Crystals of space group I4mm that contain oxygen: effective electron mass, Debye temperature and lattice parameter a

The table below covers 12 crystals of space group I4mm that contain oxygen. For each one it gives the effective electron mass, Debye temperature and lattice parameter a as I computed them with PBEsol in the unnamed code.

| crystal | electron mass (mₑ) | elastic Debye temperature (K) | a (Å) |
|---|---|---|---|
| Sr2Ca2BiSbO | 0.16 | 271.5 | 4.763 |
| Th4SeS3O4 | 0.46 | 348.2 | 5.589 |
| Th4Se3SO4 | 0.46 | 332.6 | 5.630 |
| BaCa3Sb2O | 0.16 | 264.8 | 4.733 |
| Ac4BrCl3O4 | 0.51 | 253.0 | 5.973 |
| BaSrCa2Sb2O | 0.14 | 269.5 | 4.788 |
| Ac4Br3ClO4 | 0.49 | 241.9 | 6.007 |
| LaBiTeO2 | 0.17 | 246.3 | 4.037 |
| Y4Cu4SeS3O4 | 0.30 | 368.0 | 5.373 |
| Y4Cu4Se3SO4 | 0.25 | 344.1 | 5.418 |
| BaSr2CaSb2O | 0.19 | 235.5 | 4.919 |
| BaSr3Sb2O | 0.17 | 237.9 | 4.960 |

- As a rough trend, the entries with a larger lattice parameter a also have a larger effective electron mass.
- One case that doesn't fit is BaSrCa2Sb2O compared with LaBiTeO2. The lattice parameter a of BaSrCa2Sb2O is 4.788 Å and that of LaBiTeO2 is 4.037 Å, but the effective electron mass of BaSrCa2Sb2O (0.14 mₑ) is smaller than the 0.17 mₑ of LaBiTeO2.
- I get the largest effective electron mass for Ac4BrCl3O4, 0.51 mₑ, and the smallest effective electron mass for BaSrCa2Sb2O, 0.14 mₑ.